Mean nearest-neighbour distance, maximum zone-centre phonon frequency without LO shift and elastic constant C44 across crystals of space group P-3m1 that contain copper

Here are the mean nearest-neighbour distance, maximum zone-centre phonon frequency without LO shift and elastic constant C44 of 10 crystals of space group P-3m1 that contain copper, as obtained from PET-OMAD-S calculations with UPET.

| crystal | mean nearest-neighbour distance (Å) | max. phonon at Γ, no LO shift (cm⁻¹) | C44 (GPa) |
|---|---|---|---|
| Al2CuRu3 | 2.542 | 342 | 77 |
| MgCu2N2 | 2.019 | 451 | 69 |
| Al2CuPd | 2.505 | 273 | 59 |
| CuPdSb2 | 2.672 | 220 | 35 |
| CuAu5Sn6 | 2.749 | 212 | 29 |
| Ti3Ta3Cu2Ru4 | 2.633 | 238 | 29 |
| In3Cu2 | 2.705 | 166 | 11 |
| LiCu2AgTe2 | 2.646 | 379 | 10 |
| KLiCu2Te2 | 2.781 | 305 | 7 |
| Na2CuCl3 | 2.653 | 255 | 4 |

The elastic constant C44 and the mean nearest-neighbour distance tend to move in opposite directions in this table. The trend breaks for CuAu5Sn6 and Na2CuCl3. Although CuAu5Sn6 has the higher elastic constant C44 of the two (29 GPa and 4 GPa), its mean nearest-neighbour distance is larger, at 2.749 Å against 2.653 Å. Of all entries, Al2CuRu3 has the highest elastic constant C44 (77 GPa), while the elastic constant C44 of Na2CuCl3 is lowest (4 GPa).